The table below lists the volume per atom, density, maximum zone-centre phonon frequency without LO shift and minimum optical phonon frequency of 8 crystals that contain nickel, which I calculated with PBE in VASP 6.6.1.

| crystal | volume per atom (Å³) | density (g/cm³) | max. phonon at Γ, no LO shift (cm⁻¹) | min. optical phonon at Γ (cm⁻¹) |
|---|---|---|---|---|
| NiAu3 (Cu3Au type) | 16.22 | 16.6 | 160.8 | 81.80 |
| YNiBi (half-Heusler) | 22.81 | 8.7 | 174.0 | 143.12 |
| NbNiMo2 (Heusler) | 15.20 | 9.4 | 225.3 | 101.85 |
| MnNi2P (Heusler) | 11.54 | 7.3 | 238.6 | 137.41 |
| NiCu6Pt (P4/mmm) | 12.33 | 10.7 | 241.3 | 99.29 |
| NiCu2 (fluorite) | 13.81 | 7.4 | 252.3 | 175.84 |
| AlGaNi2 (Heusler) | 12.24 | 7.3 | 293.4 | 150.18 |
| CrAlNi6 (P4/mmm) | 11.20 | 8.0 | 319.9 | 137.14 |

Crystals with a higher density mostly had a lower minimum optical phonon frequency. One exception was NiCu2: its density was higher than that of MnNi2P (7.4 g/cm³ against 7.3 g/cm³), yet its minimum optical phonon frequency was higher (175.84 cm⁻¹ against 137.41 cm⁻¹). MnNi2P and NiCu2 had nearly the same density (7.3 g/cm³ and 7.4 g/cm³) but clearly different minimum optical phonon frequency: 137.41 cm⁻¹ against 175.84 cm⁻¹.